**Data set: minimum direct gap, mean nearest-neighbour distance and ionisation energy of films that contain silicon**

The data set covers 12 films that contain silicon. For each of them the minimum direct gap, mean nearest-neighbour distance and ionisation energy were calculated in GPAW with PBE, and the results are listed in the table.

<table>
<tr><th>crystal</th><th>crystal structure</th><th>film</th><th>minimum direct gap (eV)</th><th>mean nearest-neighbour distance (Å)</th><th>ionisation energy (eV)</th></tr>
<tr><td>SrCaAl4Si4(11-20)</td><td>–</td><td>8 Å, Sr at the surface</td><td>0.622</td><td>2.5881</td><td>3.47</td></tr>
<tr><td>CaAl2SiPb(11-20)</td><td>P3m1</td><td>4.3 Å</td><td>0.770</td><td>2.6614</td><td>4.27</td></tr>
<tr><td>Si2Ge2SnC(010)</td><td>Cm</td><td>7.4 Å</td><td>0.400</td><td>2.1017</td><td>4.58</td></tr>
<tr><td>Si3C(11-20)</td><td>R3m</td><td>3.4 Å</td><td>1.064</td><td>1.9191</td><td>5.02</td></tr>
<tr><td>Si3SnC4(11-20)</td><td>P3m1</td><td>6.4 Å</td><td>0.943</td><td>1.8579</td><td>5.23</td></tr>
<tr><td>HfSiO4(110)</td><td>F-43m</td><td>8.8 Å</td><td>0.696</td><td>1.6859</td><td>5.89</td></tr>
<tr><td>ZnSiN2(010)</td><td>Pna2_1</td><td>12.6 Å</td><td>2.662</td><td>1.8025</td><td>6.03</td></tr>
<tr><td>BeSiN2(110)</td><td>I-42d</td><td>10.1 Å</td><td>2.618</td><td>1.7212</td><td>6.11</td></tr>
<tr><td>SiS2(110)</td><td>I-42d</td><td>6.0 Å</td><td>2.284</td><td>2.0612</td><td>6.75</td></tr>
<tr><td>ZrSiO4(001)</td><td>I4_1/a</td><td>10.6 Å</td><td>4.074</td><td>1.7501</td><td>7.36</td></tr>
<tr><td>SiO2(110)</td><td>I-4</td><td>18.8 Å</td><td>3.845</td><td>1.6215</td><td>8.10</td></tr>
<tr><td>SnSiO4(110)</td><td>C222_1</td><td>15.8 Å</td><td>2.690</td><td>1.7033</td><td>8.24</td></tr>
</table>

Across the table, crystals with a higher ionisation energy tend to have a smaller mean nearest-neighbour distance, although the trend is not strict. One departure from this trend is SiS2(110): its ionisation energy of 6.75 eV is higher than that of HfSiO4(110) (5.89 eV), yet its mean nearest-neighbour distance, 2.0612 Å, is larger than the 1.6859 Å of HfSiO4(110). Of all entries, CaAl2SiPb(11-20) has the largest mean nearest-neighbour distance, at 2.6614 Å, while SiO2(110) has the smallest mean nearest-neighbour distance, at 1.6215 Å.